PBE calculations in VASP gave the density of states near the Fermi level and substitution energy listed here for 13 lead-doped crystals that contain antimony.

```
crystal	crystal structure	defect	DOS within 0.4 eV of the Fermi level (states/eV per atom)	substitution energy (eV)
Ti3Sb	Pm-3n	Pb-doped, cell of 32 atoms	1.507	1.21
Hf3Sb	P6_3/mmc	Pb-doped, cell of 24 atoms	0.986	0.88
Ta3Sb	Pm-3n	Pb-doped, cell of 32 atoms	0.510	1.47
AuSb2	Pa-3	Pb-doped, cell of 24 atoms	0.446	0.12
NiSb2	Pnnm	Pb-doped, cell of 24 atoms	0.444	0.40
PdSbS	P2_13	Pb-doped, cell of 24 atoms	0.409	0.19
MnPtSb	half-Heusler	Pb-doped, cell of 24 atoms	0.342	0.89
Li2PtSb	F-43m	Pb-doped, cell of 32 atoms	0.304	0.85
AgSbTe2	R-3m	Pb-doped, cell of 28 atoms	0.245	-0.17
Tl6BiSb5	P-4m2	Pb-doped, cell of 24 atoms	0.243	0.08
SrCaCu2Sb2	P-3m1	Pb-doped, cell of 24 atoms	0.203	1.68
AlInSbP	P3m1	Pb-doped, cell of 36 atoms	0.184	1.13
GaInSbP	R3m	Pb-doped, cell of 28 atoms	0.184	0.85
```

The substitution energy and the density of states near the Fermi level did not follow each other in any clear way here. The substitution energy was almost equal for Pb-doped Hf3Sb and Pb-doped MnPtSb, at 0.88 eV and 0.89 eV, while the density of states near the Fermi level differed clearly, at 0.986 states/eV per atom and 0.342 states/eV per atom. Only neutral defects were considered. Their energies assume exchange of atoms with the pure elements.